Calculated with PBE in VASP 6.6.1, the maximum shift of a host atom and outward shift of the neighbours of 9 point defects in crystals that contain antimony are summarized in the following table.

| crystal | crystal structure | defect | max. shift of a host atom (Å) | mean outward shift of neighbours (Å) |
|---|---|---|---|---|
| Al5SbAs3P | Imm2 | As vacancy (site 2 of 3), cell of 29 atoms | 0.303 | -0.25 |
| Al2GaSb3 | P3m1 | Sb-on-Ga antisite, cell of 24 atoms | 0.241 | 0.24 |
| InSb | zinc blende | Sb vacancy, cell of 31 atoms | 0.710 | -0.10 |
| Al2SbAs | Cm | As vacancy (site 2 of 2), cell of 31 atoms | 0.828 | -0.22 |
| Ga2SbAs | P3m1 | As vacancy (site 1 of 3), cell of 35 atoms | 0.527 | -0.19 |
| Al5Sb2P3 | R3m | P vacancy (site 1 of 3), cell of 39 atoms | 1.207 | -0.37 |
| AlGa2Sb2As | Cm | Ga vacancy (next to 1 As and 3 Sb), cell of 35 atoms | 0.287 | -0.24 |
| Ga3SbS4 | I4/mmm | S vacancy (next to 5 Ga and 1 Sb), cell of 31 atoms | 2.663 | -0.59 |
| AlGaIn2Sb4 | R3m | In-on-Sb antisite (next to 1 Ga and 3 In), cell of 32 atoms | 0.068 | 0.00 |

- At 0.24 Å, the outward shift of the neighbours of the Sb-on-Ga antisite in Al2GaSb3 is the largest in the table. That of the S vacancy in Ga3SbS4, -0.59 Å, is the smallest.
- A larger maximum shift of a host atom mostly goes together with a smaller outward shift of the neighbours.
- For the Sb vacancy in InSb and the Ga vacancy in AlGa2Sb2As, the trend does not hold: the maximum shift of a host atom is 0.710 Å for the Sb vacancy in InSb and 0.287 Å for the Ga vacancy in AlGa2Sb2As, whereas the outward shift of the neighbours is -0.10 Å and -0.24 Å, respectively, so the outward shift of the neighbours of the Sb vacancy in InSb is larger.